Results for crystals that contain copper: elastic constant C12 and mean nearest-neighbour distance

Using the unnamed code at the r2SCAN level, we calculated the elastic constant C12 and mean nearest-neighbour distance of 11 crystals that contain copper. The table summarizes the results. The column of mean atomic mass is derived from the formula alone.

```
crystal	structure	C12 (GPa)	mean nearest-neighbour distance (Å)	mean atomic mass (u)
Cu2Pt	antifluorite	142.82	2.48	107
AlCu2AgTe4	I-42m	53.41	2.59	97
AlCd2Cu5	I4/mmm	47.46	2.56	71
ZrTiCu	P4/nmm	108.73	2.71	68
Al6Cu3PtRu2	P4/mmm	127.68	2.57	62
Al3CuP2Te2	P-4m2	32.30	2.46	58
Cu4SO	P-43m	92.34	1.89	50
Cu2SiSnP4	I-4	88.23	2.29	50
CuCl	zinc blende	53.35	2.32	49
ZrCuN2	P3m1	170.27	2.02	46
Al2InCuO4	P-6m2	87.88	1.94	37
```

The mean nearest-neighbour distance varies without a discernible dependence on the elastic constant C12. ZrCuN2 has the highest elastic constant C12 in the table at 170.27 GPa, while Al3CuP2Te2 has the lowest at 32.30 GPa. The mean elastic constant C12 is 69.75 GPa among the 5 crystals that contain aluminium and 109.29 GPa among the others.